## Point defects in crystals that contain sulfur and their density of states near the Fermi level and defect formation energy

Here we compare 14 point defects in crystals that contain sulfur. For each, the table gives the density of states near the Fermi level and defect formation energy. These were calculated with r2SCAN, using the unnamed code.

```
crystal,crystal structure,defect,DOS within 0.4 eV of the Fermi level (states/eV per atom),defect formation energy (eV)
Sc3S2,R-3m,"S vacancy, cell of 34 atoms",0.778,0.254
Ni3S4,Fd-3m,"Ni vacancy (6-fold site), cell of 27 atoms",0.570,2.750
ZnCuS2,P3m1,"Cu-on-Zn antisite, +2% biaxial strain in the (0001) plane, cell of 36 atoms",0.557,1.497
LaS,rock salt,"La vacancy, cell of 31 atoms",0.514,-2.428
NbS2,–,"S vacancy, sheet, cell of 35 atoms",0.506,1.659
NbPS,Immm,"S-on-P antisite, cell of 30 atoms",0.465,0.344
Zr5S8,R-3m,"S vacancy (3-fold site), cell of 25 atoms",0.453,1.133
In2Ni3S2,R-3m,"N interstitial, cell of 29 atoms",0.404,2.819
Ti2SeS,Imm2,"S vacancy, cell of 31 atoms",0.396,4.891
Cu3AsS4,P-43m,"As-on-S antisite, cell of 32 atoms",0.383,1.074
TaTeS,F-43m,"Ta interstitial, cell of 25 atoms",0.382,-1.067
SnSb2Te2S2,R-3m,"Sn-on-Te antisite, cell of 28 atoms",0.354,-0.982
ReMoTe2S2,Imm2,"Re interstitial, cell of 25 atoms",0.345,3.542
CuAsS,Pnma,"S vacancy, cell of 23 atoms",0.074,2.025
```

The density of states near the Fermi level does not follow the defect formation energy in any clear way. Neither rises nor falls with the other. The highest defect formation energy in the table is that of the S vacancy in Ti2SeS. The lowest is that of the La vacancy in LaS. Each defect is neutral. The reference for its energy is exchange of atoms with the pure elements.